The band gaps shown here for 13 crystals of space group P-4m2 come from AM05 calculations run in Elk. Before these calculations, all structures were relaxed with PBEsol. The mean atomic mass is not a calculated result but follows from the formula.

```
crystal	mean atomic mass (u)	band gap (eV)
Cu2IBr	83	0.830
Al2SbAs	63	0.691
In2AsP	84	0.158
LaTaO4	64	2.001
Cd2TeSe	108	0.492
Ga3InP4	56	1.369
Li2Zn2AsP	42	0.907
GaInAs2	84	0.000
YTaO4	56	2.364
TaInO4	60	2.728
Ca3Zr3Sn2C2	66	0.000
ScTaO4	48	2.550
GaAlP2	40	1.536
```

- As a rule, a higher mean atomic mass goes with a smaller band gap in this table, though not in every case.
- TaInO4 and Li2Zn2AsP go against this tendency. The mean atomic mass of TaInO4 is higher (60 u against 42 u), but its band gap is larger (2.728 eV against 0.907 eV).
- Another such case involves Cd2TeSe and Ca3Zr3Sn2C2. Although the mean atomic mass of Cd2TeSe (108 u) is higher than that of Ca3Zr3Sn2C2 (66 u), the band gap of Cd2TeSe is larger, at 0.492 eV compared with 0.000 eV.
- A similar mean atomic mass does not imply a similar band gap: Al2SbAs and LaTaO4 have 63 u and 64 u, but 0.691 eV and 2.001 eV.
- Band gap averages 2.411 eV among the 4 crystals that contain tantalum and 0.665 eV among the others.
- The series ScTaO4 2.550 eV, YTaO4 2.364 eV, LaTaO4 2.001 eV changes one element down a group, and each step lowers the band gap.

Calculations at the AM05 level usually give band gaps smaller than those measured.